## Table of defect formation energy and maximum shift of a host atom for silicon interstitials

This exercise uses calculated data for 10 silicon interstitials. The table gives defect formation energy and maximum shift of a host atom, obtained with PET-MAD-S 1.6 in UPET.

| crystal | crystal structure | defect | defect formation energy (eV) | max. shift of a host atom (Å) |
|---|---|---|---|---|
| Hf6AlSiC4 | P-6m2 | Si interstitial, cell of 37 atoms | −0.352 | 0.478 |
| Ti2CoNiSi8 | Cmmm | Si interstitial, cell of 25 atoms | 0.366 | 0.068 |
| SiPb6O8 | P6_3mc | Si interstitial, cell of 31 atoms | 0.820 | 0.905 |
| CaSi2 | R-3m | Si interstitial, cell of 25 atoms | 2.403 | 1.314 |
| Pt4Si3Ge | Pmc2_1 | Si interstitial, cell of 33 atoms | 3.241 | 1.746 |
| Si5GeSn2 | P-42m | Si interstitial, cell of 33 atoms | 3.309 | 0.089 |
| Si3Ge | Cmcm | Si interstitial, cell of 33 atoms | 3.863 | 0.118 |
| Si3Ge5 | Pmm2 | Si interstitial, cell of 33 atoms | 3.940 | 0.081 |
| HfSi | Pnma | Si interstitial, cell of 33 atoms | 4.244 | 0.318 |
| PtSi | Pnma | Si interstitial, cell of 33 atoms | 5.295 | 0.334 |

Now we compare the maximum shift of a host atom with the defect formation energy. In this table, no clear relation between them can be seen. The highest defect formation energy in the table belongs to the Si interstitial in PtSi, at 5.295 eV. The lowest belongs to the Si interstitial in Hf6AlSiC4, at −0.352 eV. The defects are neutral. Their energies are for atoms exchanged with the pure elements.